Density of states near the Fermi level and distance to the site's neighbours of point defects in crystals that contain boron

The table holds the density of states near the Fermi level and distance to the site's neighbours of 11 point defects in crystals that contain boron. All values are my own calculations with r2SCAN, run in the unnamed plane-wave code.

```
crystal,crystal structure,defect,DOS within 0.4 eV of the Fermi level (states/eV per atom),mean distance to neighbours (Å)
YB6,Pm-3m,"C-doped, cell of 28 atoms",0.123,1.65
LuRuB4,Pbam,3.12% C,0.194,1.74
ZrB2,P6/mmm,"C-doped, cell of 24 atoms",0.138,1.79
Ta5B6,Cmmm,8.33% N,0.262,2.08
NbB,Cmcm,"Ga-doped, cell of 28 atoms",0.237,2.11
ThOs2B2,Fddd,25% Ir,0.407,2.15
ThIr3B2,P6/mmm,"Fe-doped, cell of 36 atoms",0.393,2.18
LaCd2Ru2B,P4/mmm,"Ag-doped, cell of 24 atoms",0.521,2.28
Re7B3,P6_3mc,16.7% S,0.537,2.30
Mo5B6,Cmmm,10% V,0.375,2.32
Ni2B,I4/mcm,"Cu-doped, cell of 24 atoms",0.549,2.46
```

On the whole, the distance to the site's neighbours is larger where the density of states near the Fermi level is higher. Compare ThOs2B2 with 25% Ir with Mo5B6 with 10% V: the first has the higher density of states near the Fermi level (0.407 states/eV per atom against 0.375 states/eV per atom) and still the smaller distance to the site's neighbours (2.15 Å against 2.32 Å). The highest density of states near the Fermi level here belongs to Cu-doped Ni2B, at 0.549 states/eV per atom. At the other end is C-doped YB6, with 0.123 states/eV per atom.